### The volume per atom, density and formation energy of crystals that contain tin

The table below lists the volume per atom, density and formation energy of 8 crystals that contain tin, all of which were calculated with PBEsol in VASP 6.6.1.

```
crystal,structure,volume per atom (Å³),density (g/cm³),formation energy (eV/atom)
WSnO4,I4_1md,12.4,8.18,-1.77
GeSnO4,Pmmm,10.9,6.49,-1.70
GeSnP2,I-42d,21.6,4.87,0.13
Cd2SnO4,Imma,14.1,6.87,-1.39
Zn4SnS5,R-3m,17.2,5.23,-0.51
SnSe,zinc blende,36.9,4.45,-0.12
NiCu2SnS4,I-42m,18.4,4.89,-0.36
ZnIn2SnN4,Pm,14.5,6.72,-0.02
```

Of all the entries, SnSe shows the largest volume per atom, namely 36.9 Å³, and GeSnO4 the smallest, namely 10.9 Å³. As the volume per atom becomes larger, the density generally becomes lower, though a few crystals may depart from this pattern.

Against this trend, Cd2SnO4 combines a larger volume per atom than GeSnO4 (14.1 Å³ versus 10.9 Å³) with a density that is higher (6.87 g/cm³ versus 6.49 g/cm³). Density is the mean atomic mass divided by the volume per atom, so Cd2SnO4 can take up more room per atom than GeSnO4 and still be denser, as long as its atoms are heavy enough. This is the case here, with a mean atomic mass of 58.22 u for Cd2SnO4 compared with 42.56 u for GeSnO4. The 3 crystals that contain oxygen have a mean volume per atom of 12.5 Å³, against 21.7 Å³ for the remaining ones.